For 10 crystals of space group F-43m, the mean nearest-neighbour distance and Fermi velocity were calculated with WC using SIESTA, and the results are collected in the table below. Whereas the other quantities were calculated, the mean atomic mass is fixed by the chemical formula.

| crystal | mean nearest-neighbour distance (Å) | mean Fermi velocity (×10⁵ m/s) | mean atomic mass (u) |
|---|---|---|---|
| Ni2AuSn | 2.6717 | 5.844 | 108.3 |
| CuAgPdSb | 2.7876 | 8.500 | 99.9 |
| NiCuAgSn | 2.6859 | 8.248 | 87.2 |
| Ni2AgSn | 2.6587 | 5.775 | 86.0 |
| Ni2PdSn | 2.6206 | 5.118 | 85.6 |
| Li2AgPb | 2.8841 | 10.195 | 82.2 |
| Ni2CuSn | 2.5577 | 6.182 | 74.9 |
| AlCu2Ru | 2.5366 | 5.199 | 63.8 |
| Li2InAg | 2.8173 | 10.482 | 59.1 |
| Li2AlAg | 2.7085 | 10.053 | 37.2 |

In most cases, a higher Fermi velocity is accompanied by a larger mean nearest-neighbour distance. The tendency does not hold for Ni2CuSn and Ni2AgSn. The Fermi velocity is 6.182 ×10⁵ m/s for Ni2CuSn and 5.775 ×10⁵ m/s for Ni2AgSn, but the mean nearest-neighbour distance of Ni2CuSn, 2.5577 Å, is smaller than the 2.6587 Å of Ni2AgSn. In the sequence Ni2CuSn 2.5577 Å, Ni2AgSn 2.6587 Å, Ni2AuSn 2.6717 Å, where only one element changes down a group, each step brings a rise in the mean nearest-neighbour distance.